### Calculation results for crystals with the hcp structure, electron–phonon coupling constant, elastic constant C11 and elastic constant C33

The table lists the electron–phonon coupling constant, elastic constant C11 and elastic constant C33 of 7 crystals with the hcp structure. All values were calculated with r2SCAN in the unnamed code.

| crystal | electron–phonon coupling λ | C11 (GPa) | C33 (GPa) |
|---|---|---|---|
| Mg | 0.2 | 70.5 | 77 |
| Lu | 0.7 | 92.8 | 90 |
| Sc | 0.6 | 99.0 | 97 |
| Ag | 0.1 | 143.6 | 169 |
| Zr | 0.5 | 152.2 | 170 |
| Ru | 0.5 | 613.1 | 700 |
| Os | 0.4 | 787.9 | 886 |

Here the electron–phonon coupling constant does not follow the elastic constant C11 in any clear pattern. In electron–phonon coupling constant, Lu leads the table with 0.7. Ag comes last with 0.1.